Here are 11 crystals that contain sulfur with their density, mean nearest-neighbour distance and minimum direct gap. These values come from r2SCAN+D3(BJ) calculations run in the unnamed plane-wave code. Keep in mind that the mean atomic mass comes from the formula, not from the calculations.

```
crystal            density (g/cm³)  mean nearest-neighbour distance (Å)  mean atomic mass (u)  minimum direct gap (eV)
SiSeS (P3m1)                   3.9                               2.3678                 46.37                     1.81
ZnIn2S4 (P6_3mc)               4.4                               2.4358                 60.47                     0.56
HfSiS4 (I4_1/amd)              4.5                               2.1958                 55.80                     2.24
PH2C8SF3 (P-1)                 2.0                               1.3382                 14.54                     1.85
Y2Bi2Te3S3 (Pm)                5.9                               2.8001                107.48                     0.91
GeS2 (Ibam)                    2.9                               2.2268                 45.58                     2.35
Cd4Te2SeS (Pm)                 5.6                               2.6351                101.98                     0.59
SnS2 (P6_3mc)                  4.4                               2.5689                 60.94                     1.89
GeS2 (P4_2/nmc)                3.4                               2.2345                 45.58                     1.77
GaS (C2/m)                     3.9                               2.3303                 50.89                     2.28
GaInS2 (P6_3mc)                4.3                               2.4277                 62.17                     1.50
```

Of all the entries, PH2C8SF3 has the smallest mean nearest-neighbour distance (1.3382 Å), while Y2Bi2Te3S3 has the largest (2.8001 Å). As a rough rule, crystals with a larger mean nearest-neighbour distance here also tend to have a higher mean atomic mass, though not in every case. Compare SiSeS with HfSiS4. Although SiSeS has the larger mean nearest-neighbour distance, 2.3678 Å against 2.1958 Å, its mean atomic mass of 46.37 u is lower than that of HfSiS4, 55.80 u.